Crystals that contain tantalum and their longitudinal speed of sound and formation energy

The table below holds 12 crystals that contain tantalum. Its columns give the longitudinal speed of sound and formation energy. The values come from calculations with PET-OMat-S+D3(BJ) in UPET.

```
crystal       structure  longitudinal speed of sound (km/s)  formation energy (eV/atom)
TaInC2           P6_3mc                                 4.9                        0.51
TaNb2Bi3             Cm                                 3.8                        0.41
TaNbSb2              P1                                 4.7                       −0.08
TaNbSb2              Cc                                 4.7                       −0.08
TaNbSb2              C2                                 4.7                       −0.08
TaNb2Sb3             Cm                                 4.8                       −0.12
TaFeSb     half-Heusler                                 5.0                       −0.33
TaCu3SeS3           R3m                                 3.8                       −0.57
TaNbP2               C2                                 6.4                       −1.04
TaNb2P3              Cm                                 6.7                       −1.04
TaNb2N3              Cm                                 7.8                       −1.24
TaNbN2               C2                                 7.5                       −1.25
```

TaInC2 has the highest formation energy here, 0.51 eV/atom. TaNbN2 has the lowest, −1.25 eV/atom. The longitudinal speed of sound and the formation energy tend to move in opposite directions. A higher longitudinal speed of sound mostly comes with a lower formation energy. An exception appears with TaInC2 and TaCu3SeS3. Of the two, TaInC2 has the higher longitudinal speed of sound: 4.9 km/s versus 3.8 km/s. Its formation energy, however, is higher: 0.51 eV/atom versus −0.57 eV/atom.